# Calculated minimum direct gaps of crystals that contain sulfur

Listed below are 14 crystals that contain sulfur with their minimum direct gaps. These are calculated values, obtained with HSE06 in VASP. The structures were not relaxed in these calculations but had been relaxed with r2SCAN+D3(BJ) before. Unlike the other columns, the mean atomic mass is taken from the formula rather than from the calculations.

```
crystal	mean atomic mass (u)	minimum direct gap (eV)
P4S5 (P2_1/m)	32	3.27
PtSnS4 (P3m1)	74	2.28
MoS2 (P6_3/mmc)	53	2.16
HfPtS4 (P2/m)	84	1.94
InS (P6_3/mmc)	73	1.74
WSeS (Pm)	98	1.71
As2S3 (C2/m)	49	1.63
PtS2 (CdI2 type)	86	1.60
Hf3TiS8 (P2/m)	70	1.57
GeSeS (P3m1)	61	1.50
WMo3Se2S6 (Imm2)	68	1.48
ZrTiSeS3 (P3m1)	52	0.96
Zn3In2S6 (P3m1)	56	0.84
Sb4Te3Se2S (Cm)	106	0.36
```

There is no evident connection between the minimum direct gap and the mean atomic mass among these crystals. Taking separately the 5 crystals that contain selenium, I find a mean minimum direct gap of 1.20 eV, compared with 1.89 eV for the other crystals.

The minimum direct gap ranges from 0.36 eV for Sb4Te3Se2S to 3.27 eV for P4S5. Although the minimum direct gap of As2S3 and that of PtS2 are almost equal, at 1.63 eV and 1.60 eV, their mean atomic mass differs clearly: 49 u against 86 u.